## Calculated volume per atom, Young's modulus and density of crystals of space group C2/m

Using UPET with PET-OMat-S, we obtained the volume per atom, Young's modulus and density of 10 crystals of space group C2/m, listed below.

| crystal | volume per atom (Å³) | Young's modulus (GPa) | density (g/cm³) |
|---|---|---|---|
| MnRu3O8 | 10.68 | 235.42 | 6.3 |
| Zr2HfVN4 | 11.32 | 324.30 | 8.6 |
| TaMo3N2 | 12.48 | 286.73 | 11.0 |
| Co3PdSi8 | 13.57 | 117.89 | 5.2 |
| Ti4CoIr7 | 15.55 | 270.12 | 14.2 |
| TaNb3P4 | 16.53 | 153.39 | 7.3 |
| In2WMoAs2 | 18.26 | 128.55 | 10.0 |
| Hf2Ta3 | 19.75 | 87.78 | 15.1 |
| Si4Ge | 20.98 | 138.89 | 2.9 |
| Cs3La2LuS6 | 31.41 | 54.14 | 4.6 |

Crystals with a larger volume per atom tend to have a lower Young's modulus. An exception appears for TaMo3N2 and MnRu3O8, where TaMo3N2 has the larger volume per atom (12.48 Å³ against 10.68 Å³) but a higher Young's modulus (286.73 GPa against 235.42 GPa).